For 12 crystals of 5 elements I ran PBE calculations in VASP 6.6.1. The table shows the resulting effective hole mass, effective electron mass and band gap.

| crystal | structure | hole mass (mₑ) | electron mass (mₑ) | band gap (eV) |
|---|---|---|---|---|
| Hf4Ti2SiGeO16 | Pmmm | 1.884 | 1.163 | 1.492 |
| ZrSi4Sn3S2O14 | Pm | 1.255 | 0.392 | 1.145 |
| RbBe2BO3F2 | R32 | 2.654 | 0.557 | 5.936 |
| AlInHgTe2Se2 | C2 | 0.231 | 0.120 | 0.800 |
| Al4GaIn3As2P6 | Cm | 0.230 | 0.146 | 1.042 |
| HfSiGe2N4O2 | P1 | 3.836 | 0.441 | 2.867 |
| Mg4Zr2SiSnN8 | P1 | 2.259 | 0.428 | 2.341 |
| BaSrLi8B4O12 | Cmmm | 2.401 | 0.617 | 4.073 |
| MgZnCdHgTe4 | Aem2 | 0.158 | 0.062 | 0.613 |
| Al3GaSbAs2P | Cm | 0.179 | 0.112 | 0.546 |
| Mg4ZnHg3Te6Se2 | Cm | 0.196 | 0.079 | 0.620 |
| Ge8Sn4Te8Se3S | P3m1 | 0.147 | 0.310 | 0.521 |

I get the largest effective electron mass for Hf4Ti2SiGeO16, 1.163 mₑ, and the smallest effective electron mass for MgZnCdHgTe4, 0.062 mₑ. In general, the band gap and the effective electron mass go up together here. Where the band gap is larger, the effective electron mass tends to be larger too. One case that doesn't fit is Mg4ZnHg3Te6Se2 compared with Ge8Sn4Te8Se3S. The band gap of Mg4ZnHg3Te6Se2 is 0.620 eV and that of Ge8Sn4Te8Se3S is 0.521 eV, but the effective electron mass of Mg4ZnHg3Te6Se2 (0.079 mₑ) is smaller than the 0.310 mₑ of Ge8Sn4Te8Se3S. RbBe2BO3F2 and Hf4Ti2SiGeO16 break the trend as well. RbBe2BO3F2 has the larger band gap of the two (5.936 eV vs. 1.492 eV), but its effective electron mass of 0.557 mₑ is smaller than the 1.163 mₑ I get for Hf4Ti2SiGeO16. Averaged over the 5 crystals that contain oxygen, the effective electron mass is 0.634 mₑ. For the rest it is 0.180 mₑ.